Calculations with LAK in VASP 6.6.1 gave the band gaps of 10 crystals that contain tin, which are collected in the table below. Prior to these calculations, HSE06 had been used to relax the crystal structures. The mean atomic mass was determined from the chemical formula and not from the calculations.

| crystal | structure | mean atomic mass (u) | band gap (eV) |
|---|---|---|---|
| SrSnO3 | I4/mcm | 51 | 3.09 |
| ZrSnO4 | Pmm2 | 46 | 3.18 |
| SnPb4TeSe4 | R3m | 139 | 0.74 |
| ZnSnO3 | R3c | 46 | 2.41 |
| SiSn6O8 | F-43m | 58 | 1.77 |
| ZrSnO4 | P-42_1m | 46 | 3.75 |
| MgSn2Pb2Se5 | Imm2 | 107 | 0.51 |
| ZrSnO4 | Pmmm | 46 | 3.02 |
| ZnCdSn2O6 | R3 | 51 | 2.05 |
| BaSnF6 | R-3m | 46 | 6.18 |

The largest band gap in the table was that of BaSnF6 (6.18 eV), and the smallest was that of MgSn2Pb2Se5 (0.51 eV). A lower mean atomic mass was usually found in the crystals whose band gap was larger. This tendency did not hold for SrSnO3 and ZnSnO3. Although SrSnO3 had the larger band gap (3.09 eV against 2.41 eV), its mean atomic mass of 51 u was higher than the 46 u of ZnSnO3.